Here you find 6 films with (100) faces, each with its ionisation energy, electron affinity and band gap. These numbers come from revTPSS calculations run in VASP. All calculations start from structures relaxed beforehand with PBEsol.

| crystal | crystal structure | film | ionisation energy (eV) | electron affinity (eV) | band gap (eV) |
|---|---|---|---|---|---|
| AlGa2SbAs2(100) | Imm2 | 8.3 Å | 4.813 | 4.1 | 0.73 |
| Mg2SnO4(100) | Pbam | 7.8 Å | 6.519 | 4.6 | 1.95 |
| TaNbO5(100) | Pmn2_1 | 3.8 Å | 6.742 | 3.8 | 2.91 |
| Cs3H3Br2F4(100) | – | 9 Å, Br at the surface | 6.391 | 1.9 | 4.52 |
| SiO2(100) | P2_1 | 4.4 Å | 8.395 | 2.6 | 5.83 |
| CsHF2(100) | – | 9 Å, F at the surface | 7.479 | 0.8 | 6.67 |

- Of all crystals here, AlGa2SbAs2(100) comes out with the lowest ionisation energy, 4.813 eV. At the other end is SiO2(100), with 8.395 eV.
- On the whole, a larger band gap tends to come with a higher ionisation energy.
- Cs3H3Br2F4(100) and Mg2SnO4(100) go against this tendency. With a band gap of 4.52 eV, Cs3H3Br2F4(100) is above Mg2SnO4(100) (1.95 eV), while the ionisation energy of Cs3H3Br2F4(100), 6.391 eV, is lower than that of Mg2SnO4(100), 6.519 eV.
- Splitting the table helps here: the 3 crystals that contain oxygen have an average ionisation energy of 7.219 eV, the other crystals one of 6.228 eV.